### Formation energy, lattice parameter c, density and mean nearest-neighbour distance computed for crystals with the rutile structure that contain oxygen

The data set contains 14 crystals with the rutile structure that contain oxygen. For each, the formation energy, lattice parameter c, density and mean nearest-neighbour distance were calculated with MACE-MPA-0, using MACE 0.3.16.

```
crystal,formation energy (eV/atom),c (Å),density (g/cm³),mean nearest-neighbour distance (Å)
AuO2,-0.025,3.398,10.3,2.05
CuO2,-0.274,2.971,5.5,1.91
PdO2,-0.429,3.158,6.7,2.01
IrO2,-0.936,3.204,11.2,1.98
RhO2,-0.936,3.123,6.8,1.98
PbO2,-1.001,3.425,8.9,2.20
OsO2,-1.058,3.179,11.3,1.97
RuO2,-1.169,3.109,6.7,1.98
GeO2,-1.784,2.909,6.0,1.90
SnO2,-1.825,3.227,6.7,2.09
TaO2,-2.743,2.903,9.9,2.00
SiO2,-2.776,2.698,4.1,1.78
TiO2,-3.180,2.967,4.1,1.96
ZrO2,-3.482,3.295,5.1,2.13
```

The lattice parameter c ranges from 2.698 Å for SiO2 to 3.425 Å for PbO2. Crystals with a larger lattice parameter c tend to have a larger mean nearest-neighbour distance as well, although the relation is not strict. One case that departs from this is OsO2, whose lattice parameter c of 3.179 Å exceeds the 2.903 Å of TaO2, while its mean nearest-neighbour distance of 1.97 Å is smaller than the 2.00 Å of TaO2. Another exception is found for IrO2 and PdO2. Of the two, IrO2 has the larger lattice parameter c, at 3.204 Å against 3.158 Å, while its mean nearest-neighbour distance (1.98 Å) is smaller than that of PdO2 (2.01 Å). The lattice parameter c rises steadily down the group in the series SiO2 2.698 Å, GeO2 2.909 Å, SnO2 3.227 Å, PbO2 3.425 Å.